Minimum direct gaps of crystals that contain oxygen

This table holds minimum direct gaps for 8 crystals that contain oxygen. The calculations used LDA as implemented in SIESTA. Before the calculations, the structures were relaxed with PBE. The mean atomic mass was not computed. It is taken from each formula.

| crystal | mean atomic mass (u) | minimum direct gap (eV) |
|---|---|---|
| ZnBeO2 (I-42d) | 27 | 2.731 |
| Si3SnO8 (Cmmm) | 28 | 2.864 |
| Ca3ZnO4 (Pm-3m) | 31 | 1.056 |
| CaZrO3 (Pnma) | 36 | 3.868 |
| ZrGeO4 (I4_1/a) | 38 | 3.710 |
| BaHfAl2O6 (Imm2) | 47 | 3.757 |
| KScHf2O6 (P4/mmm) | 54 | 2.080 |
| Y2BiSbO7 (Imma) | 56 | 2.696 |

Of all crystals here, CaZrO3 has the largest minimum direct gap (3.868 eV) and Ca3ZnO4 the smallest minimum direct gap (1.056 eV). Knowing the minimum direct gap of a crystal here does not tell much about its mean atomic mass. Compare ZnBeO2 and Y2BiSbO7. Their minimum direct gap is almost the same, 2.731 eV and 2.696 eV, but the mean atomic mass differs: 27 u against 56 u.